Below are maximum zone-centre phonon frequency without LO shift, lattice parameter a and minimum optical phonon frequency for 10 crystals of space group R3. The values come from SevenNet-l3i5+D3(BJ) calculations run in SevenNet.

```
crystal,"max. phonon at Γ, no LO shift (cm⁻¹)",a (Å),min. optical phonon at Γ (cm⁻¹)
ScAlGa2S6,375.0,6.180,83.55
TiZn2SnO6,703.0,5.224,95.96
La5ScO9,592.5,6.661,78.86
LaScFeBiO6,603.5,5.690,90.10
Al3InO6,712.2,4.977,181.37
NaLiNbSbO6,845.0,5.348,109.74
AlGaIn2S6,354.3,6.359,59.39
MgZn5O6,532.8,5.658,95.26
ScGaIn2O6,614.8,5.366,132.87
Zn2GeSnO6,679.1,5.195,112.78
```

Sorting by lattice parameter a brings out an inverse trend. A larger lattice parameter a generally means a lower minimum optical phonon frequency. ScGaIn2O6 and TiZn2SnO6 go against this. ScGaIn2O6 has the larger lattice parameter a (5.366 Å against 5.224 Å), yet its minimum optical phonon frequency is higher: 132.87 cm⁻¹ against 95.96 cm⁻¹.